### Formation energy, maximum zone-centre phonon frequency without LO shift and mean nearest-neighbour distance computed for a set of crystals that contain selenium

Calculations with PBEsol in the unnamed plane-wave code gave the formation energy, maximum zone-centre phonon frequency without LO shift and mean nearest-neighbour distance of the 9 crystals that contain selenium listed here. The mean atomic mass followed from the formula and was not part of the calculated results.

| crystal | structure | mean atomic mass (u) | formation energy (eV/atom) | max. phonon at Γ, no LO shift (cm⁻¹) | mean nearest-neighbour distance (Å) |
|---|---|---|---|---|---|
| RbSeCF3 | P2_1/c | 38.9 | -1.47 | 1037 | 1.73 |
| Zn2CdSeS2 | Cmc2_1 | 64.4 | -0.72 | 324 | 2.38 |
| Sr6SeCN2 | P4/mmm | 64.5 | -0.40 | 451 | 2.68 |
| Zn3CdSe4 | P-4m2 | 78.1 | -0.63 | 229 | 2.47 |
| CdGeSe2 | P4/mmm | 85.7 | -0.36 | 157 | 2.79 |
| GeSnSe2 | R-3m | 87.3 | -0.34 | 157 | 2.84 |
| Zn2HgSe3 | I2_12_12_1 | 94.7 | -0.38 | 222 | 2.51 |
| Pb6SeS5 | P-6m2 | 123.5 | -0.46 | 229 | 2.89 |
| IrSnSe | P2_1/c | 130.0 | -0.44 | 273 | 2.51 |

As a tendency, the maximum zone-centre phonon frequency without LO shift was lower for crystals with a higher formation energy. Sr6SeCN2 was an exception when compared with Zn3CdSe4. Its formation energy was higher, -0.40 eV/atom against -0.63 eV/atom, and yet its maximum zone-centre phonon frequency without LO shift was higher, 451 cm⁻¹ against 229 cm⁻¹. The calculated formation energy was highest for GeSnSe2 (-0.34 eV/atom) and lowest for RbSeCF3 (-1.47 eV/atom).